Formation energy and mean nearest-neighbour distance of crystals of space group Cm

I calculated the formation energy and mean nearest-neighbour distance of 7 crystals of space group Cm with r2SCAN, using GPAW, and the values are collected in the table below. The mean atomic mass is not something I calculated. It follows directly from the formula.

```
crystal,formation energy (eV/atom),mean atomic mass (u),mean nearest-neighbour distance (Å)
Si5Ge4PbC2,0.3013,55.2,2.1398
Si3Ge7C2,0.3894,51.4,2.1948
ZrHfCN,-1.5802,73.9,2.2927
Al2GaAs3,-0.5746,58.1,2.4585
Si6GeC,0.1881,31.6,2.1518
TaNb3As2P2,-0.9208,83.9,2.5588
Ge2BiSb3Te8,0.0307,124.3,2.9081
```

Where the mean nearest-neighbour distance is larger, the mean atomic mass is mostly higher as well. Si3Ge7C2 and Si5Ge4PbC2 don't fit the trend. Although Si3Ge7C2 has the larger mean nearest-neighbour distance (2.1948 Å versus 2.1398 Å), its mean atomic mass is lower: 51.4 u against 55.2 u. Ge2BiSb3Te8 comes out on top in mean nearest-neighbour distance at 2.9081 Å, while Si5Ge4PbC2 sits at the bottom with 2.1398 Å.